**Sheets that contain bismuth: energy above the bulk, layer spacing, band gap and mean nearest-neighbour distance**

r2SCAN+D3(BJ) calculations in VASP give the energy above the bulk, layer spacing, band gap and mean nearest-neighbour distance of the 15 sheets that contain bismuth listed here.

```
crystal,form,energy above the bulk (J/m²),layer spacing (Å),band gap (eV),mean nearest-neighbour distance (Å)
BiSbI6,3 layers,0.177,6.98,2.3,3.04
BiTeI,2 layers,0.259,7.07,1.4,3.12
BiSbS3,2 layers,0.272,9.28,1.2,2.53
BiIO,3 layers,0.275,9.26,1.9,2.69
Bi5SbTe9,2 layers,0.308,10.52,0.8,3.07
BiTeCl,2 layers,0.308,6.37,1.3,2.97
BiSb3Te3S3,2 layers,0.309,9.97,0.5,2.80
Bi2Sb4Te3Se6,2 layers,0.315,9.93,0.8,2.86
Bi2Sb2Te5S,2 layers,0.315,10.38,0.7,2.94
BiSbSe3,2 layers,0.323,9.73,0.6,2.85
Bi3SbTeSe3S2,2 layers,0.336,9.79,0.5,2.82
Bi3SbTe4S2,2 layers,0.338,10.12,0.7,2.93
GeSnBi4Te8,2 layers,0.355,14.37,0.0,3.02
Tl2Pt4Bi3I3,2 layers,0.455,6.10,0.8,2.75
In2BiAs,3 layers,0.606,5.21,0.0,2.86
```

- In most cases, the crystals with the larger band gap have the lower energy above the bulk.
- Tl2Pt4Bi3I3 and BiSb3Te3S3 run against this: Tl2Pt4Bi3I3 has the larger band gap (0.8 eV against 0.5 eV), yet its energy above the bulk is higher (0.455 J/m² against 0.309 J/m²).
- At 0.606 J/m², the energy above the bulk of In2BiAs is the highest in the table. At 0.177 J/m², that of BiSbI6 is the lowest.